### Debye temperature, elastic constant C33 and formation energy of selected crystals of space group I4_1md

We report the Debye temperature, elastic constant C33 and formation energy of 11 crystals of space group I4_1md. All values were obtained from PET-OMat-S calculations performed with UPET.

| crystal | elastic Debye temperature (K) | C33 (GPa) | formation energy (eV/atom) |
|---|---|---|---|
| YRhAs | 236 | 172.93 | -1.07 |
| Al2TeS2 | 260 | 45.49 | -0.88 |
| TiWN | 393 | 284.89 | -0.75 |
| WP | 405 | 323.95 | -0.37 |
| NbAs | 422 | 213.01 | -0.66 |
| TaP | 428 | 299.24 | -0.92 |
| NbP | 536 | 249.52 | -0.98 |
| HfNbCN | 557 | 473.25 | -1.12 |
| ZrNbCN | 667 | 475.68 | -1.09 |
| NbN | 746 | 585.49 | -1.09 |
| TiNbCN | 755 | 479.65 | -1.07 |

The elastic constant C33 generally follows the Debye temperature, being higher in crystals whose Debye temperature is higher. One departure from the trend concerns NbP and WP: the Debye temperature of NbP is higher (536 K versus 405 K), yet its elastic constant C33 (249.52 GPa) is lower than that of WP (323.95 GPa).

Similarly, NbAs and TiWN depart from the trend: although the Debye temperature of NbAs is higher (422 K compared with 393 K), its elastic constant C33 is lower (213.01 GPa versus 284.89 GPa). For TiNbCN 479.65 GPa, ZrNbCN 475.68 GPa, HfNbCN 473.25 GPa, the elastic constant C33 decreases consistently as the varied element moves down its group. Among the crystals considered, NbN has the highest elastic constant C33 (585.49 GPa), while Al2TeS2 has the lowest (45.49 GPa).